We calculate net spin moments per atom for 16 crystals that contain vanadium with PBEsol, running GPAW, and list the results below. The mean atomic mass follows from the formula of each crystal and is no output of the calculations.

| crystal | net moment per atom (μB) | mean atomic mass (u) |
|---|---|---|
| VSe (NiAs type) | 1.03 | 65.0 |
| VCr2O6 (P4_2/mnm) | 0.56 | 27.9 |
| CsVCl3 (P6_3/mmc) | 0.48 | 58.0 |
| V2MnCo (P4/mmm) | 0.39 | 53.9 |
| Zr3V2N5 (Immm) | 0.25 | 44.6 |
| Sc2V (P-6m2) | 0.24 | 47.0 |
| HfTiV2O8 (Immm) | 0.17 | 38.0 |
| VBiTe4 (P2/m) | 0.15 | 128.4 |
| V6AlGe (Pm-3) | 0.14 | 50.7 |
| LiVGaS4 (Imma) | 0.14 | 36.5 |
| VGaGeC (R3m) | 0.08 | 51.3 |
| Zr2HfVO8 (C222) | 0.08 | 45.0 |
| Hf2TiVO8 (Imm2) | 0.08 | 48.6 |
| HfTi2VO8 (P2) | 0.08 | 37.8 |
| Ti2V2Mn2FeCo (P4mm) | 0.08 | 52.8 |
| LiVSeS (Cm) | 0.00 | 42.2 |

For this set, knowing the mean atomic mass tells us little about the net spin moment per atom. VSe has the largest net spin moment per atom in the table, at 1.03 μB, and LiVSeS the smallest, at 0.00 μB.